This section reports the Fermi velocity and density of states near the Fermi level of 8 crystals that contain tantalum. The values were computed at the HSE06 level using the unnamed code. Each crystal structure had first been relaxed using r2SCAN. The mean atomic mass is not a calculated result. It follows directly from the chemical formula.

| crystal | mean Fermi velocity (×10⁵ m/s) | mean atomic mass (u) | DOS within 0.2 eV of the Fermi level (states/eV per atom) |
|---|---|---|---|
| Ta3Ru (Fm-3m) | 5.38 | 161.0 | 0.5 |
| TaPd2 (Immm) | 6.28 | 131.3 | 0.5 |
| Ta3Nb (Fm-3m) | 6.58 | 158.9 | 1.1 |
| Ta3Mo (Fm-3m) | 7.11 | 159.7 | 0.9 |
| TaRh (P4/mmm) | 7.13 | 141.9 | 0.6 |
| TaIr (P4/mmm) | 7.40 | 186.6 | 0.6 |
| TaAu (P4/mmm) | 7.81 | 189.0 | 0.5 |
| TaPt (P4/mmm) | 7.84 | 188.0 | 0.4 |

- The Fermi velocity ranges from 5.38 ×10⁵ m/s for Ta3Ru to 7.84 ×10⁵ m/s for TaPt.
- Where the Fermi velocity is higher, the mean atomic mass is mostly higher too.
- The tendency does not hold for TaRh and Ta3Ru: TaRh has the higher Fermi velocity, 7.13 ×10⁵ m/s against 5.38 ×10⁵ m/s, but a lower mean atomic mass, 141.9 u against 161.0 u.